# Point defects in crystals that contain cobalt: change in volume per atom, density of states near the Fermi level and distance to the site's neighbours

Here are 8 point defects in crystals that contain cobalt, each with its change in volume per atom, density of states near the Fermi level and distance to the site's neighbours. The numbers come from calculations with HSEsol, run in the unnamed code.

```
crystal    crystal structure                      defect  change in volume (%)  DOS within 0.4 eV of the Fermi level (states/eV per atom)  mean distance to neighbours (Å)
CoPtO2                  R-3m  In-doped, cell of 28 atoms                 4.225                                                      0.092                            2.070
FeCo2Si              Heusler  Pt-doped, cell of 32 atoms                 2.642                                                      0.114                            2.515
V3Co                   Pm-3n  Pt-doped, cell of 32 atoms                 1.568                                                      0.606                            2.609
CoSi2               fluorite  Cr-doped, cell of 24 atoms                 1.169                                                      0.223                            2.418
Hf4Co7Ge6              Im-3m  Ir-doped, cell of 34 atoms                 0.991                                                      0.339                            2.523
CoSn2                 I4/mcm  Pb-doped, cell of 24 atoms                 0.828                                                      0.317                            3.119
AlCo2Si2               P-3m1  Mn-doped, cell of 30 atoms                 0.569                                                      0.288                            2.431
ScZr3Co8                 R3m  Ti-doped, cell of 48 atoms                -0.440                                                      0.764                            2.775
```

As a rule, the change in volume per atom is smaller where the density of states near the Fermi level is higher. The tendency does not hold for Pt-doped V3Co and Mn-doped AlCo2Si2. Of the two, Pt-doped V3Co has the higher density of states near the Fermi level, at 0.606 states/eV per atom compared with 0.288 states/eV per atom. But its change in volume per atom of 1.568 % is larger than the 0.569 % of Mn-doped AlCo2Si2. Of all the crystals here, In-doped CoPtO2 has the largest change in volume per atom, at 4.225 %. Ti-doped ScZr3Co8 has the smallest, at -0.440 %.